Films with (001) faces and their band gap, electron affinity and mean nearest-neighbour distance

So what's in the table: 7 films with (001) faces, with band gap, electron affinity and mean nearest-neighbour distance for each, worked out using WC in SIESTA.

| crystal | crystal structure | film | band gap (eV) | electron affinity (eV) | mean nearest-neighbour distance (Å) |
|---|---|---|---|---|---|
| GeSnO4(001) | – | 8 Å, O at the surface | 0.845 | 6.401 | 1.9041 |
| HfTiSeO3(001) | – | 7 Å, Se at the surface | 1.281 | 4.692 | 2.0375 |
| LiAlO2(001) | P4_12_12 | 4.7 Å | 3.448 | 2.648 | 1.7554 |
| SnO2(001) | rutile | 6.4 Å | 0.560 | 6.300 | 2.0185 |
| Sr2PbSe3(001) | – | 9 Å, Sr at the surface | 1.291 | 2.755 | 3.0433 |
| MgO(001) | – | 10 Å, Mg at the surface | 3.995 | 1.116 | 2.1076 |
| Ba2PbSe3(001) | – | 9 Å, Ba at the surface | 1.303 | 2.369 | 3.0853 |

Crystals with a larger electron affinity mostly have a smaller band gap. GeSnO4(001) and SnO2(001) don't follow the trend. The electron affinity of GeSnO4(001) is 6.401 eV, that of SnO2(001) 6.300 eV, yet GeSnO4(001) has the larger band gap: 0.845 eV against 0.560 eV. The largest band gap in the table belongs to MgO(001), at 3.995 eV, and the smallest to SnO2(001), at 0.560 eV.